For 16 crystals that contain bismuth, the density, density of states near the Fermi level and mean nearest-neighbour distance were calculated with PBE using VASP 6.6.1, and the results are given below.

| crystal | structure | density (g/cm³) | DOS within 0.2 eV of the Fermi level (states/eV per atom) | mean nearest-neighbour distance (Å) |
|---|---|---|---|---|
| Co4GeBi | P-6m2 | 10.6 | 1.18 | 2.433 |
| BaSrFeBiSe6 | F-43m | 5.6 | 0.89 | 2.728 |
| Mn3GaFe3Bi | P-6m2 | 9.4 | 0.87 | 2.532 |
| CsLaBi | I4/mmm | 5.6 | 0.64 | 3.633 |
| GaInBi2 | R-3m | 8.5 | 0.64 | 3.035 |
| Ni2BiSb | P-6m2 | 9.9 | 0.63 | 2.604 |
| Pd6GeBi | R-3m | 11.5 | 0.60 | 2.648 |
| Sc3BBi | Pm-3m | 5.7 | 0.56 | 2.539 |
| GaInBi2 | P4/mmm | 8.9 | 0.55 | 3.317 |
| Hg2BiBr | R-3m | 9.1 | 0.47 | 3.111 |
| AlInBi2 | Pmmm | 8.1 | 0.45 | 3.085 |
| ZnGaHgBi2 | P2/m | 8.6 | 0.44 | 2.937 |
| Cu3Bi2 | P-3m1 | 9.2 | 0.41 | 2.585 |
| BiSbTe2O2 | Cmmm | 7.0 | 0.36 | 2.476 |
| ZnSnBi2 | R3m | 7.0 | 0.18 | 2.830 |
| MnBiSO2 | P4mm | 6.6 | 0.14 | 2.148 |

Sc3BBi and GaInBi2 (P4/mmm) have nearly the same density of states near the Fermi level, 0.56 states/eV per atom and 0.55 states/eV per atom, but clearly different density: 5.7 g/cm³ against 8.9 g/cm³. Across the table, knowing the density of states near the Fermi level of a crystal says little about its density.